Here we have 14 point defects in crystals that contain nickel. For each one the table gives the density of states near the Fermi level, maximum atomic spin moment and change in volume per atom. These are calculated values, from PBEsol runs in VASP.

| crystal | crystal structure | defect | DOS within 0.4 eV of the Fermi level (states/eV per atom) | max. spin moment of an atom (μB) | change in volume (%) |
|---|---|---|---|---|---|
| NiPd | P4mm | 16.7% Ag | 1.382 | 0.7 | 1.17 |
| FeNi6Pt | P4/mmm | Pd-doped, cell of 32 atoms | 1.216 | 2.8 | -0.17 |
| CoNiPd | P3m1 | 25% Ag | 1.187 | 1.8 | 4.21 |
| MnCo4Ni3 | P-4m2 | 6.25% Fe | 1.138 | 3.0 | 0.16 |
| FeCo3Ni3Ge | P4mm | Mn-doped, cell of 32 atoms | 1.074 | 2.5 | -0.13 |
| CoNiCu | P3m1 | 11.1% Mn | 1.064 | 3.1 | 0.31 |
| FeNi2 | I4/mmm | 11.1% Co | 1.006 | 2.6 | -0.16 |
| Fe2Co3Ni3 | P4mm | 12.5% Ru | 1.003 | 2.8 | 0.79 |
| Fe3CoNiPd | P4mm | 16.7% Al | 0.888 | 2.9 | 0.79 |
| FeCoNiPt | Pmmm | 12.5% Zn | 0.822 | 2.9 | 0.67 |
| FeNi | P4/mmm | 6.25% Cu | 0.802 | 2.5 | 0.39 |
| Fe3NiB4 | Pm | 12.5% C | 0.652 | 0.9 | -0.79 |
| BaNiS2 | P4/nmm | 25% Fe | 0.525 | 2.1 | 0.64 |
| MnAl4Ni3 | P4/mmm | 6.25% Ge | 0.467 | 2.0 | 0.11 |

Now compare change in volume per atom and density of states near the Fermi level. In this table there is no clear relation between them. Now group the crystals. Take the 3 that contain palladium. Their change in volume per atom averages 2.06 %. For the rest, the average is 0.17 %.